Calculated gap between filled and empty levels, substitution energy, distance to the site's neighbours and change in volume per atom for sulfur-doped crystals

The values of gap between filled and empty levels, substitution energy, distance to the site's neighbours and change in volume per atom below were calculated, not measured. They cover 13 sulfur-doped crystals and were obtained with PBEsol in the unnamed plane-wave code.

| crystal | crystal structure | defect | gap between filled and empty levels (eV) | substitution energy (eV) | mean distance to neighbours (Å) | change in volume (%) |
|---|---|---|---|---|---|---|
| Si3N4 | P6_3/m | S-doped, cell of 42 atoms | 0.0 | 5.54 | 2.15 | 2.9 |
| ZrSiO4 | I4_1/a | S-doped, cell of 24 atoms | 3.0 | 5.22 | 2.16 | 4.9 |
| MgWO4 | P2/c | S-doped, cell of 24 atoms | 2.3 | 4.32 | 2.17 | 8.4 |
| TiBi2O5 | Cmc2_1 | S-doped, cell of 32 atoms | 2.5 | 2.63 | 2.23 | 3.1 |
| SrTiO3 | I4/mcm | S-doped, cell of 40 atoms | 1.6 | 4.26 | 2.29 | 3.2 |
| Mg3N2 | P6_3/mmc | S-doped, cell of 70 atoms | 0.0 | 1.07 | 2.34 | 2.9 |
| ScInN2 | Pmn2_1 | S-doped, cell of 32 atoms | 0.0 | 0.52 | 2.48 | 3.8 |
| CdGeP2 | I-42d | S-doped, cell of 32 atoms | 0.0 | 0.15 | 2.52 | 0.7 |
| ZrInAgTe3 | P-1 | S-doped, cell of 36 atoms | 0.0 | -0.63 | 2.52 | -0.9 |
| SrBi2O6 | P-31m | S-doped, cell of 27 atoms | 0.7 | 1.97 | 2.53 | 3.1 |
| Cd3TeSe2 | P3m1 | S-doped, cell of 54 atoms | 0.1 | -0.05 | 2.57 | -0.5 |
| In2SbAs | I-42d | S-doped, cell of 32 atoms | 0.0 | -0.14 | 2.66 | 0.3 |
| SnTe | rock salt | S-doped, cell of 32 atoms | 0.0 | -0.08 | 3.03 | -0.9 |

Of all entries, S-doped Si3N4 has the highest substitution energy (5.54 eV). S-doped ZrInAgTe3 has the lowest (-0.63 eV). Crystals with a higher substitution energy mostly have a smaller distance to the site's neighbours.

S-doped Cd3TeSe2 and S-doped ZrInAgTe3 go against the tendency. The substitution energy is higher for S-doped Cd3TeSe2, at -0.05 eV against -0.63 eV. Its distance to the site's neighbours is still larger, at 2.57 Å against 2.52 Å. Averaged over the 5 crystals that contain oxygen, the substitution energy is 3.68 eV. The remaining crystals give 0.80 eV. Each defect is neutral. Its energy is given for atoms exchanged with the pure elements.